This table holds 6 crystals of space group P4/mmm that contain germanium. For each one it gives the Fermi velocity and density of states near the Fermi level, as calculated with PBE in GPAW 26.7.0. We did not relax the structures again. They had been relaxed with PBEsol before.

```
crystal  mean Fermi velocity (×10⁵ m/s)  DOS within 0.2 eV of the Fermi level (states/eV per atom)
ZrGeN2                             6.93                                                      0.387
Pd2SiGe                            6.62                                                      0.481
Ir2SiGe                            5.90                                                      0.488
NiRuGe2                            4.30                                                      0.497
TiTaGe2                            4.11                                                      0.583
Co2SiGe                            3.91                                                      0.535
```

Crystals with a higher Fermi velocity mostly have a lower density of states near the Fermi level. There are exceptions. Among the departures from this tendency is TiTaGe2. Its Fermi velocity of 4.11 ×10⁵ m/s exceeds the 3.91 ×10⁵ m/s of Co2SiGe, whereas its density of states near the Fermi level (0.583 states/eV per atom) is higher than the 0.535 states/eV per atom found for Co2SiGe. Of all crystals here, TiTaGe2 has the highest density of states near the Fermi level. Its value is 0.583 states/eV per atom. The lowest density of states near the Fermi level belongs to ZrGeN2, with 0.387 states/eV per atom.